The table below lists the defect formation energy, maximum gap near the Fermi level and maximum atomic spin moment of 6 point defects in crystals that contain hafnium, all calculated with PBE in Quantum ESPRESSO.

```
crystal,crystal structure,defect,defect formation energy (eV),max. gap near the Fermi level (eV),max. spin moment of an atom (μB)
ZrHf2N4,Pm,"N interstitial, cell of 29 atoms",1.7,0.873,0.2
HfSiC2,R3m,"Si vacancy, cell of 27 atoms",6.4,0.553,0.2
ZrHf2TiO8,Cmm2,"Li interstitial, cell of 25 atoms",-0.7,2.792,0.3
ZrHf3O8,I-42m,"Hf vacancy (site 2 of 2), cell of 23 atoms",16.1,3.717,0.6
Zr3HfO8,P-4m2,"Zr vacancy (site 1 of 2), cell of 47 atoms",15.9,3.376,0.6
HfSiO4,I4_1/amd,"Si vacancy, cell of 35 atoms",14.8,4.404,0.8
```

No crystal in the table exceeds the maximum gap near the Fermi level of the Si vacancy in HfSiO4, at 4.404 eV, and none falls below that of the Si vacancy in HfSiC2, at 0.553 eV. Look down the table and a trend appears: crystals whose maximum gap near the Fermi level is larger usually have a maximum atomic spin moment that is larger.